**Calculated layer spacing, mean nearest-neighbour distance and energy above the bulk for sheets that contain antimony**

Here are 11 sheets that contain antimony with their layer spacing, mean nearest-neighbour distance and energy above the bulk. The values come from SevenNet-l3i5+D3(BJ) calculations run in SevenNet.

| crystal | form | layer spacing (Å) | mean nearest-neighbour distance (Å) | energy above the bulk (J/m²) |
|---|---|---|---|---|
| BiSbSe3 | 3 layers | 9.329 | 2.87 | 0.410 |
| Sb2TeSe2 | 3 layers | 9.499 | 2.91 | 0.457 |
| Bi2Sb2Se3S3 | 2 layers | 9.105 | 2.80 | 0.423 |
| Sb2Te2S | 3 layers | 9.369 | 2.90 | 0.470 |
| ScSbTeSe2 | 3 layers | 9.596 | 2.79 | 0.409 |
| BiSbTe2Se | 2 layers | 9.950 | 3.01 | 0.424 |
| Sb2Se3 | 3 layers | 9.193 | 2.84 | 0.454 |
| Bi2Sb2Te5S | 2 layers | 10.013 | 2.97 | 0.420 |
| BiSb5Te7Se2 | 2 layers | 9.961 | 2.97 | 0.421 |
| Sb2Te2Se | 2 layers | 9.849 | 2.92 | 0.429 |
| BiSbTe3 | 3 layers | 10.092 | 3.06 | 0.449 |

Mean nearest-neighbour distance and layer spacing tend to move together here. The crystals with a larger mean nearest-neighbour distance mostly show a larger layer spacing. This does not hold for BiSbSe3 and ScSbTeSe2, though: the mean nearest-neighbour distance of BiSbSe3 is larger (2.87 Å compared with 2.79 Å), yet its layer spacing is smaller than that of ScSbTeSe2 (9.329 Å compared with 9.596 Å).